### Calculated Young's modulus and bulk modulus for crystals that contain tin

Below you find the Young's modulus and bulk modulus of 15 crystals that contain tin. None of these values were measured. They were calculated with PBEsol in the unnamed code.

| crystal | Young's modulus (GPa) | bulk modulus (GPa) |
|---|---|---|
| VSnO4 (Cmmm) | 274.0 | 221.0 |
| Sn3P2N2 (P2_1/m) | 83.3 | 56.0 |
| Be2GeSnAs4 (I-4) | 115.8 | 70.8 |
| HfSnO4 (P-42_1m) | 244.4 | 205.6 |
| In2Ag2SnSb (P-4m2) | 15.4 | 63.9 |
| Be2SiSnP4 (I-4) | 143.5 | 87.0 |
| Zr2SnC (P6_3/mmc) | 222.1 | 139.6 |
| Ge3Sn5 (P-43m) | 69.1 | 48.9 |
| ZrHfSn2O6 (R3m) | 132.4 | 123.7 |
| ZrSn3Te8 (R-3m) | 18.1 | 29.6 |
| Mg2SiSnO6 (R3) | 240.3 | 165.7 |
| Hf2SiSnO8 (I-4m2) | 184.7 | 208.2 |
| CuAg2Sn (I-4m2) | 67.5 | 106.7 |
| Nb3SnPb2O9 (P-3m1) | 101.6 | 195.5 |
| TiSnPb2O6 (P4mm) | 137.7 | 120.9 |

Which crystal has the highest Young's modulus? The answer is VSnO4, with 274.0 GPa. The lowest Young's modulus is found for In2Ag2SnSb, with 15.4 GPa. There is a tendency in the table. Crystals with a higher Young's modulus generally show a higher bulk modulus. It holds for most crystals, but not necessarily for all. Here is one exception. The Young's modulus of Be2SiSnP4 is 143.5 GPa, and that of Nb3SnPb2O9 is 101.6 GPa. So Be2SiSnP4 has the higher Young's modulus. But the bulk modulus of Be2SiSnP4 is lower: 87.0 GPa, compared with 195.5 GPa for Nb3SnPb2O9. Now split the table into two groups. 7 crystals contain oxygen. Their mean Young's modulus is 187.9 GPa. The remaining crystals have a mean Young's modulus of 91.8 GPa.